Computed values for crystals that contain titanium: density of states near the Fermi level and volume per atom

The table lists the density of states near the Fermi level and volume per atom of 13 crystals that contain titanium, calculated with LDA in VASP. The mean atomic mass is simply worked out from the formula, not obtained from the calculations.

| crystal | DOS within 0.2 eV of the Fermi level (states/eV per atom) | mean atomic mass (u) | volume per atom (Å³) |
|---|---|---|---|
| TiAlC2 (P4/mmm) | 0.517 | 24.72 | 9.65 |
| TiH2 (fluorite) | 0.558 | 16.63 | 6.84 |
| TiNbPb2O6 (Pmm2) | 0.244 | 65.12 | 12.53 |
| Ti3N2 (R-3m) | 0.544 | 34.32 | 10.69 |
| TiNbAlC (P-6m2) | 0.337 | 44.94 | 13.74 |
| TiNbCN (I4_1md) | 0.346 | 41.70 | 10.16 |
| Ti2TaAg3 (P4/mmm) | 0.999 | 100.05 | 15.96 |
| TiVO4 (I-4m2) | 0.512 | 27.13 | 10.65 |
| Ba2TiSbS6 (P-3m1) | 0.163 | 63.66 | 23.21 |
| ZrTiIrMo (F-43m) | 0.813 | 106.82 | 15.79 |
| TiPdRuSi6 (P3m1) | 0.465 | 47.10 | 15.25 |
| TiAl6Mo (P4/mmm) | 0.338 | 38.21 | 14.77 |
| TiAl2BiO6 (P4/mmm) | 0.352 | 40.68 | 9.69 |

Crystals with a higher mean atomic mass tend to have a larger volume per atom as well, though not without exception. The trend does not hold for TiNbPb2O6 and TiPdRuSi6. Although TiNbPb2O6 has the higher mean atomic mass, 65.12 u compared with 47.10 u, its volume per atom of 12.53 Å³ is smaller than that of TiPdRuSi6, 15.25 Å³. No crystal in the table has a volume per atom above that of Ba2TiSbS6, which is 23.21 Å³, and none has one below that of TiH2, which is 6.84 Å³.